### Summary: density, formation energy and maximum atomic spin moment of crystals that contain barium

I calculated the density, formation energy and maximum atomic spin moment of 6 crystals that contain barium with vdW-DF-cx, using SIESTA 5.4.2, and the values are collected below. The mean atomic mass is taken from the formula and is not an output of the calculations.

| crystal | density (g/cm³) | formation energy (eV/atom) | mean atomic mass (u) | max. spin moment of an atom (μB) |
|---|---|---|---|---|
| Ba2LaRuO6 (P-1) | 6.506 | -2.67 | 61.06 | 1.88 |
| Ba2LaRuO6 (C2/m) | 6.506 | -2.67 | 61.06 | 1.88 |
| Ba2LaRuO6 (R-3) | 6.506 | -2.67 | 61.06 | 1.88 |
| Ba3CdFe2O6 (C2/m) | 6.417 | -2.09 | 61.01 | 2.90 |
| Ba2SrCdFe2O6 (C2/m) | 6.219 | -2.11 | 56.86 | 2.89 |
| BaSr2CdFe2O6 (Cm) | 6.021 | -2.14 | 52.72 | 2.78 |

Split by whether they contain lanthanum, the crystals give mean maximum atomic spin moments of 1.88 μB (the 3 that do) and 2.86 μB (the rest).